# Films that contain manganese: work function and net spin moment per atom

Below, work function and net spin moment per atom for 8 films that contain manganese. All of it was calculated in VASP 6.6.1 at the RPBE level. The atoms sit where a prior PBE relaxation put them.

```
crystal         crystal structure                    film  work function (eV)  net moment per atom (μB)
MnPt3(111)             Cu3Au type                   9.1 Å                5.00                     1.127
MnP(001)                        –   9 Å, P at the surface                4.81                     0.919
Mn3SbP2(001)                    –  9 Å, Sb at the surface                4.65                     1.070
MnFeTe2(11-20)              P-3m1                   8.3 Å                4.57                     1.709
Mn3BP2(001)                     –   9 Å, B at the surface                4.44                     0.733
MnZnPd2(110)                 Pmmm                   9.0 Å                4.40                     1.113
MnAlAu2(110)              Heusler                   6.8 Å                4.37                     1.053
MgMnGe(100)                P4/nmm                   3.9 Å                3.87                     1.146
```

Looking at work function, the range runs from 3.87 eV for MgMnGe(100) up to 5.00 eV for MnPt3(111). Sorting by work function does not put the net spin moment per atom in any recognisable order.